## The electron affinity, band gap and ionisation energy of films that contain silicon

For 11 films that contain silicon we list here the electron affinity, band gap and ionisation energy, which were obtained from calculations with PBEsol, carried out in VASP. The geometries on which these values rest were obtained earlier by relaxation with PBE.

```
crystal            crystal structure              film  electron affinity (eV)  band gap (eV)  ionisation energy (eV)
K2Si2Pb2O7(10-10)                P-3            14.9 Å                   1.652            3.1                   4.722
LiSiNO(100)                   Pca2_1             5.2 Å                   2.462            3.4                   5.888
SiO2(100)                     Pna2_1             5.1 Å                   2.846            5.6                   8.433
Lu2Si3N4O3(100)              P-42_1m             7.6 Å                   3.299            1.2                   4.541
SiGe(11-20)                    P-3m1   7.9 Å, H-capped                   3.383            1.4                   4.736
CaAl2SiPb(11-20)                P3m1             4.3 Å                   3.570            0.7                   4.306
Si2Ge3Sn(100)                  I-4m2   8.2 Å, H-capped                   3.575            0.8                   4.387
HfSiO4(110)                 I4_1/amd             9.4 Å                   3.619            4.3                   7.923
Si7Ge(010)                      Cmm2  14.2 Å, H-capped                   4.027            0.4                   4.425
SiGeO4(010)                 P2_12_12             7.0 Å                   4.665            2.6                   7.263
TiSiO4(100)                     Cmmm            15.7 Å                   6.647            0.9                   7.502
```

Among these crystals the ionisation energy is highest for SiO2(100), at 8.433 eV, and lowest for CaAl2SiPb(11-20), at 4.306 eV. Comparing the band gap with the ionisation energy, one finds that the two mostly rise together, a larger band gap going with a higher ionisation energy in most of the table. A departure from this tendency is seen for K2Si2Pb2O7(10-10) and TiSiO4(100). Of the two, K2Si2Pb2O7(10-10) has the larger band gap, 3.1 eV compared with 0.9 eV, whereas its ionisation energy, 4.722 eV, is lower than the 7.502 eV of TiSiO4(100). Grouping the crystals shows a mean ionisation energy of 6.610 eV for the 7 that contain oxygen, set against 4.463 eV for all the others.